Films with (010) faces that contain silicon compared by density of states at the Fermi level and mean nearest-neighbour distance

The table lists the density of states at the Fermi level and mean nearest-neighbour distance of 7 films with (010) faces that contain silicon. All values were calculated with PBE in the unnamed plane-wave code.

| crystal | crystal structure | film | DOS at the Fermi level (states/eV per atom) | mean nearest-neighbour distance (Å) |
|---|---|---|---|---|
| CaMgZr2Si4(010) | – | 8 Å, Mg at the surface | 0.831 | 2.6127 |
| CaZrSi2(010) | Amm2 | 10.2 Å | 0.696 | 2.6398 |
| NiPtSi2(010) | Pmn2_1 | 5.4 Å | 0.689 | 2.3353 |
| Ni2PdPtSi2Ge2(010) | – | 12 Å, Pd at the surface | 0.511 | 2.3788 |
| NiPtSiGe(010) | Pmc2_1 | 11.9 Å | 0.508 | 2.3708 |
| Ni2PtRuSi2Ge2(010) | – | 12 Å, Ru at the surface | 0.482 | 2.3525 |
| TiSi2(010) | Immm | 11.9 Å | 0.449 | 2.6269 |

Mean nearest-neighbour distance and density of states at the Fermi level vary without a clear pattern across the table. For the 3 crystals that contain germanium, the density of states at the Fermi level averages 0.500 states/eV per atom. The remaining crystals average 0.666 states/eV per atom. The density of states at the Fermi level ranges from 0.449 states/eV per atom for TiSi2(010) to 0.831 states/eV per atom for CaMgZr2Si4(010).